The table lists 10 crystals that contain scandium. For each one it gives the minimum direct gap and elastic constant C11. All values were calculated with r2SCAN+D3(BJ) in the unnamed code.

| crystal | structure | minimum direct gap (eV) | C11 (GPa) |
|---|---|---|---|
| ScInN2 | R-3m | 3.1 | 408.09 |
| Sc2Zr2O7 | Fd-3m | 2.3 | 348.30 |
| YScGaN3 | P3m1 | 2.2 | 360.30 |
| ScSiS3 | P-31m | 1.3 | 126.13 |
| ScN | rock salt | 1.3 | 435.34 |
| ScSiTe3 | P-31m | 1.2 | 80.55 |
| YSc2InN4 | I4/mmm | 1.1 | 352.73 |
| YSc2GaN4 | I4/mmm | 0.9 | 341.29 |
| Sc3In2N5 | I4/mmm | 0.8 | 410.72 |
| YSc2AlN4 | I4/mmm | 0.7 | 363.01 |

The elastic constant C11 and the minimum direct gap show no clear link in this table. The elastic constant C11 ranges from 80.55 GPa for ScSiTe3 up to 435.34 GPa for ScN. YScGaN3 and YSc2AlN4 nearly match in elastic constant C11 (360.30 GPa and 363.01 GPa). Their minimum direct gap values, 2.2 eV and 0.7 eV, are far apart. Going down a group gives no clear trend in the elastic constant C11 here: YSc2AlN4 363.01 GPa, YSc2GaN4 341.29 GPa, YSc2InN4 352.73 GPa.